Formation energy and volume per atom of crystals that contain hydrogen

We calculated the formation energy and volume per atom of 13 crystals that contain hydrogen. The method was PBE. The calculations ran in ABINIT.

| crystal | structure | formation energy (eV/atom) | volume per atom (Å³) |
|---|---|---|---|
| BaSrH3NO6 | P-6 | -1.54 | 12.6 |
| CsKSnH6O6 | R3 | -1.30 | 12.4 |
| Cs2SnH6O6 | R-3 | -1.30 | 13.7 |
| NaH6SO6F | R3 | -1.11 | 8.6 |
| LiHS | Ama2 | -0.78 | 16.0 |
| Ca2HN | P-3m1 | -0.73 | 16.4 |
| CaMgHN | I4_1md | -0.61 | 13.6 |
| CaH2 | fluorite | -0.54 | 13.3 |
| SrH2 | fluorite | -0.52 | 16.8 |
| BaH2 | Pnma | -0.51 | 18.5 |
| BaH2 | fluorite | -0.48 | 21.1 |
| BaReH9 | P6_3/mmc | -0.29 | 10.5 |
| CaReH9 | P6_3/mmc | -0.22 | 8.4 |

The largest volume per atom in the table belongs to BaH2 (fluorite), at 21.1 Å³. The smallest belongs to CaReH9, at 8.4 Å³. In this table the volume per atom and the formation energy show no clear relation. The series CaH2 13.3 Å³, SrH2 16.8 Å³, BaH2 (fluorite) 21.1 Å³ replaces one element by the next one down the group. Each step raises the volume per atom.